### Crystals that contain magnesium and their band gaps

The table lists the band gaps of 8 crystals that contain magnesium, calculated with mBJ in VASP. The calculations used structures that had previously been relaxed with r2SCAN. The mean atomic mass in the table is not a result of the calculations. It follows directly from the chemical formula.

| crystal | structure | band gap (eV) | mean atomic mass (u) |
|---|---|---|---|
| MgZn3O4 | Cm | 3.12 | 36 |
| Mg2Zn2SiGeS8 | C2/m | 0.81 | 38 |
| MgZn4CdO6 | P2/m | 2.52 | 41 |
| MgSe | zinc blende | 4.02 | 52 |
| MgZnSe2 | Cm | 3.40 | 62 |
| MgZnCd2Se4 | Imm2 | 2.36 | 79 |
| MgZn3Te4 | Amm2 | 2.39 | 91 |
| Mg5Hg2Te6Se | Imm2 | 1.93 | 98 |

The mean atomic mass does not follow the band gap in any clear way here. Across the table, the band gap spans from 0.81 eV for Mg2Zn2SiGeS8 up to 4.02 eV for MgSe.